## Crystals of space group F-43m: maximum zone-centre phonon frequency without LO shift and transverse speed of sound

The table lists maximum zone-centre phonon frequency without LO shift and transverse speed of sound for 8 crystals of space group F-43m, calculated with SevenNet-l3i5 in SevenNet.

```json
[
  {"crystal": "BaSrHfTiO6", "max. phonon at Γ, no LO shift (cm⁻¹)": 788, "transverse speed of sound (km/s)": 3.74},
  {"crystal": "LiBeCuIr", "max. phonon at Γ, no LO shift (cm⁻¹)": 568, "transverse speed of sound (km/s)": 2.36},
  {"crystal": "SiCO4", "max. phonon at Γ, no LO shift (cm⁻¹)": 1294, "transverse speed of sound (km/s)": 5.80},
  {"crystal": "CdFe5O8", "max. phonon at Γ, no LO shift (cm⁻¹)": 638, "transverse speed of sound (km/s)": 2.81},
  {"crystal": "Na2AlIn", "max. phonon at Γ, no LO shift (cm⁻¹)": 199, "transverse speed of sound (km/s)": 1.59},
  {"crystal": "Sc4ZnCdO8", "max. phonon at Γ, no LO shift (cm⁻¹)": 603, "transverse speed of sound (km/s)": 3.56},
  {"crystal": "MoTeBr", "max. phonon at Γ, no LO shift (cm⁻¹)": 303, "transverse speed of sound (km/s)": 1.56},
  {"crystal": "TaMnAlIr", "max. phonon at Γ, no LO shift (cm⁻¹)": 248, "transverse speed of sound (km/s)": 1.26}
]
```

- There is a general tendency for a higher transverse speed of sound to go with a higher maximum zone-centre phonon frequency without LO shift.
- The comparison of Na2AlIn with MoTeBr runs against the tendency: the transverse speed of sound of Na2AlIn is higher (1.59 km/s against 1.56 km/s), whereas its maximum zone-centre phonon frequency without LO shift is lower (199 cm⁻¹ against 303 cm⁻¹).
- The 4 crystals that contain oxygen have a mean maximum zone-centre phonon frequency without LO shift of 831 cm⁻¹, compared with 330 cm⁻¹ for the others.